The table holds calculated ionisation energy and electron affinity for 7 films that contain cobalt. All runs used r2SCAN in the unnamed plane-wave code. The geometries come from an earlier relaxation with PBEsol.

```
crystal               crystal structure                     film  ionisation energy (eV)  electron affinity (eV)
Mn3Co3Cl2F10(100)                     –  10 Å, Cl at the surface                    5.72                     5.6
MnCoF4(100)                        Cmmm                    6.7 Å                    5.14                     5.1
LaCoO3(11-20)                      R-3c                    5.4 Å                    4.91                     4.4
HfTiCo2Sb2(11-20)                   R3m                    8.4 Å                    4.27                     4.0
Hf2CoCuGe2(11-20)                   R3m                    8.2 Å                    4.19                     4.1
Li10V3Al5Co2O20(100)                  –  10 Å, Co at the surface                    3.92                     3.8
NaCoO2(11-20)                      R-3m                    5.8 Å                    3.55                     3.0
```

Crystals with a larger electron affinity mostly have a higher ionisation energy as well, though not in every case. Compare Hf2CoCuGe2(11-20) with HfTiCo2Sb2(11-20): Hf2CoCuGe2(11-20) has the larger electron affinity (4.1 eV versus 4.0 eV), but an ionisation energy (4.19 eV) that is lower than that of HfTiCo2Sb2(11-20) (4.27 eV). The crystals that contain oxygen, 3 in number, average 3.7 eV in electron affinity, while the rest average 4.7 eV.